The table below lists the elastic constant C33, elastic constant C11 and density of 9 crystals of space group P-6m2, which I calculated with PET-OMAD-S in UPET.

| crystal | C33 (GPa) | C11 (GPa) | density (g/cm³) |
|---|---|---|---|
| Cd3Pb3B2C2 | 105.9 | 104 | 8.73 |
| ZnSiN2 | 323.6 | 280 | 5.06 |
| ScTi6W | 197.3 | 177 | 6.30 |
| Ti3MoN4 | 741.8 | 528 | 6.47 |
| Zr3MoN4 | 412.0 | 427 | 7.90 |
| Hf3MoN4 | 446.2 | 448 | 13.06 |
| TaNb5As6 | 321.6 | 208 | 8.86 |
| Y2GaP3 | 153.8 | 128 | 4.58 |
| La2Be3P4 | 114.2 | 98 | 3.64 |

As a rough rule, the higher the elastic constant C33, the higher the elastic constant C11, with some exceptions. Compare La2Be3P4 and Cd3Pb3B2C2. The elastic constant C33 is 114.2 GPa for La2Be3P4 and 105.9 GPa for Cd3Pb3B2C2, the elastic constant C11 98 GPa and 104 GPa. Here the crystal with the higher elastic constant C33 has the lower elastic constant C11, contrary to the trend. The mean elastic constant C33 is 533.3 GPa for the 3 crystals that contain molybdenum and 202.7 GPa for all others.